## Computed outward shift of the neighbours, gap between filled and empty levels and maximum shift of a host atom for point defects in crystals that contain selenium

Below are outward shift of the neighbours, gap between filled and empty levels and maximum shift of a host atom for 16 point defects in crystals that contain selenium. All numbers come from our own r2SCAN calculations in VASP 6.6.1.

```json
[
  {"crystal": "Mg3Zn3SeS5", "crystal structure": "P3m1", "defect": "S vacancy (site 3 of 5), cell of 35 atoms", "mean outward shift of neighbours (Å)": -0.223, "gap between filled and empty levels (eV)": 2.05, "max. shift of a host atom (Å)": 0.27},
  {"crystal": "KPt2Se3", "crystal structure": "R-3m", "defect": "K vacancy, cell of 23 atoms", "mean outward shift of neighbours (Å)": -0.039, "gap between filled and empty levels (eV)": 0.00, "max. shift of a host atom (Å)": 0.07},
  {"crystal": "Al2GaInSe6", "crystal structure": "R3", "defect": "Se vacancy (site 1 of 2), cell of 29 atoms", "mean outward shift of neighbours (Å)": -0.022, "gap between filled and empty levels (eV)": 0.96, "max. shift of a host atom (Å)": 1.31},
  {"crystal": "Be3CdSeS3", "crystal structure": "P3m1", "defect": "S vacancy (site 3 of 3), cell of 31 atoms", "mean outward shift of neighbours (Å)": 0.021, "gap between filled and empty levels (eV)": 0.99, "max. shift of a host atom (Å)": 0.22},
  {"crystal": "BeSe", "crystal structure": "zinc blende", "defect": "Se vacancy, cell of 31 atoms", "mean outward shift of neighbours (Å)": -0.150, "gap between filled and empty levels (eV)": 2.32, "max. shift of a host atom (Å)": 0.15},
  {"crystal": "Zn2SeS", "crystal structure": "P-4m2", "defect": "S-on-Se antisite, cell of 32 atoms", "mean outward shift of neighbours (Å)": -0.086, "gap between filled and empty levels (eV)": 2.19, "max. shift of a host atom (Å)": 0.09},
  {"crystal": "TaCu3Se4", "crystal structure": "P-43m", "defect": "Cu vacancy, cell of 31 atoms", "mean outward shift of neighbours (Å)": 0.016, "gap between filled and empty levels (eV)": 0.00, "max. shift of a host atom (Å)": 0.05},
  {"crystal": "Ge4Te3Se", "crystal structure": "Cm", "defect": "Se-on-Te antisite (site 1 of 2), cell of 24 atoms", "mean outward shift of neighbours (Å)": -0.063, "gap between filled and empty levels (eV)": 0.48, "max. shift of a host atom (Å)": 0.11},
  {"crystal": "Al4TeSeS2", "crystal structure": "–", "defect": "Te vacancy, sheet, cell of 31 atoms", "mean outward shift of neighbours (Å)": -0.297, "gap between filled and empty levels (eV)": 1.46, "max. shift of a host atom (Å)": 0.45},
  {"crystal": "MgSe", "crystal structure": "wurtzite", "defect": "Mg vacancy, cell of 35 atoms", "mean outward shift of neighbours (Å)": 0.021, "gap between filled and empty levels (eV)": 0.00, "max. shift of a host atom (Å)": 0.05},
  {"crystal": "Cu3PSe4", "crystal structure": "Pmn2_1", "defect": "Se vacancy (site 3 of 3), cell of 31 atoms", "mean outward shift of neighbours (Å)": 0.392, "gap between filled and empty levels (eV)": 0.39, "max. shift of a host atom (Å)": 0.68},
  {"crystal": "CdPb3Se3S", "crystal structure": "R3m", "defect": "Pb-on-S antisite, cell of 32 atoms", "mean outward shift of neighbours (Å)": 0.086, "gap between filled and empty levels (eV)": 0.02, "max. shift of a host atom (Å)": 0.14},
  {"crystal": "GaInSeS", "crystal structure": "–", "defect": "S vacancy, sheet, cell of 35 atoms", "mean outward shift of neighbours (Å)": -0.243, "gap between filled and empty levels (eV)": 1.29, "max. shift of a host atom (Å)": 0.28},
  {"crystal": "Cd6TeSe3S2", "crystal structure": "Pm", "defect": "S-on-Se antisite (site 3 of 3), cell of 24 atoms", "mean outward shift of neighbours (Å)": -0.077, "gap between filled and empty levels (eV)": 0.78, "max. shift of a host atom (Å)": 0.10},
  {"crystal": "Zn4TeSeS2", "crystal structure": "P3m1", "defect": "Te vacancy (site 1 of 2), cell of 47 atoms", "mean outward shift of neighbours (Å)": -0.374, "gap between filled and empty levels (eV)": 0.98, "max. shift of a host atom (Å)": 0.67},
  {"crystal": "Cd2TeSe", "crystal structure": "P-4m2", "defect": "Se-on-Te antisite, cell of 32 atoms", "mean outward shift of neighbours (Å)": -0.134, "gap between filled and empty levels (eV)": 0.89, "max. shift of a host atom (Å)": 0.13}
]
```

A close match in gap between filled and empty levels (0.99 eV for the S vacancy in Be3CdSeS3, 0.98 eV for the Te vacancy in Zn4TeSeS2) goes with a clear difference in outward shift of the neighbours (0.021 Å against −0.374 Å). The gap between filled and empty levels and the outward shift of the neighbours tend to move in opposite directions: a larger gap between filled and empty levels usually comes with a smaller outward shift of the neighbours. The S-on-Se antisite in Zn2SeS and the Te vacancy in Zn4TeSeS2 do not fit the tendency. With the larger gap between filled and empty levels (2.19 eV against 0.98 eV), the S-on-Se antisite in Zn2SeS still has the larger outward shift of the neighbours (−0.086 Å against −0.374 Å). Among these crystals, 3 contain zinc. Their gap between filled and empty levels averages 1.74 eV, while the rest average 0.74 eV.